Calculated energy above the bulk, mean nearest-neighbour distance and layer spacing of sheets that contain titanium

For 6 sheets that contain titanium, the energy above the bulk, mean nearest-neighbour distance and layer spacing given below were calculated with r2SCAN+rVV10 using VASP.

| crystal | energy above the bulk (J/m²) | mean nearest-neighbour distance (Å) | layer spacing (Å) |
|---|---|---|---|
| TiSn2Se2S4 | 0.29 | 2.525 | 6.0461 |
| TiSnSeS3 | 0.30 | 2.496 | 5.9757 |
| Hf2TiS6 | 0.32 | 2.465 | 5.8556 |
| HfTiSe2S2 | 0.33 | 2.497 | 6.0176 |
| Ti3SnS8 | 0.33 | 2.445 | 5.8215 |
| Ti2Te2C | 0.37 | 2.380 | 6.6158 |

The mean nearest-neighbour distance does not follow the layer spacing in any evident manner here. The layer spacing ranges from 5.8215 Å for Ti3SnS8 to 6.6158 Å for Ti2Te2C.